Band gap, electron affinity and ionisation energy of films with (110) faces, calculated values

Listed in this table are 9 films with (110) faces, together with their band gap, electron affinity and ionisation energy. All values were calculated with TASK using VASP. These calculations start from structures that had been relaxed with HSE06.

```json
[
  {"crystal": "MoO2(110)", "crystal structure": "fluorite", "film": "8.7 Å", "band gap (eV)": 0.73, "electron affinity (eV)": 3.0, "ionisation energy (eV)": 3.698},
  {"crystal": "Ba3ZnN2O(110)", "crystal structure": "P4/mmm", "film": "14.4 Å", "band gap (eV)": 1.28, "electron affinity (eV)": 0.6, "ionisation energy (eV)": 1.881},
  {"crystal": "Sr2MgSb2(110)", "crystal structure": "Cmc2_1", "film": "9.2 Å", "band gap (eV)": 1.84, "electron affinity (eV)": 1.0, "ionisation energy (eV)": 2.875},
  {"crystal": "CuBSe2(110)", "crystal structure": "I-42d", "film": "3.7 Å", "band gap (eV)": 2.44, "electron affinity (eV)": 3.2, "ionisation energy (eV)": 5.637},
  {"crystal": "HC2N3(110)", "crystal structure": "Cmc2_1", "film": "11.6 Å", "band gap (eV)": 3.75, "electron affinity (eV)": 2.9, "ionisation energy (eV)": 6.672},
  {"crystal": "Sr2SnO4(110)", "crystal structure": "Cmce", "film": "13.0 Å", "band gap (eV)": 4.06, "electron affinity (eV)": 1.2, "ionisation energy (eV)": 5.266},
  {"crystal": "ZnMoO4(110)", "crystal structure": "P2/c", "film": "3.6 Å", "band gap (eV)": 4.29, "electron affinity (eV)": 3.6, "ionisation energy (eV)": 7.859},
  {"crystal": "ScTaO4(110)", "crystal structure": "P2/c", "film": "11.0 Å", "band gap (eV)": 4.45, "electron affinity (eV)": 2.2, "ionisation energy (eV)": 6.634},
  {"crystal": "MgSiO3(110)", "crystal structure": "Cmcm", "film": "10.3 Å", "band gap (eV)": 5.59, "electron affinity (eV)": 0.5, "ionisation energy (eV)": 6.081}
]
```

Of the crystals in the table, MgSiO3(110) has the largest band gap, at 5.59 eV, and MoO2(110) the smallest, at 0.73 eV. In general, a larger band gap is accompanied by a higher ionisation energy, though the relation is not strict. Compare MgSiO3(110) and HC2N3(110): the band gap is larger for MgSiO3(110) (5.59 eV against 3.75 eV), whereas the ionisation energy of MgSiO3(110) is lower (6.081 eV against 6.672 eV). This does not follow the tendency.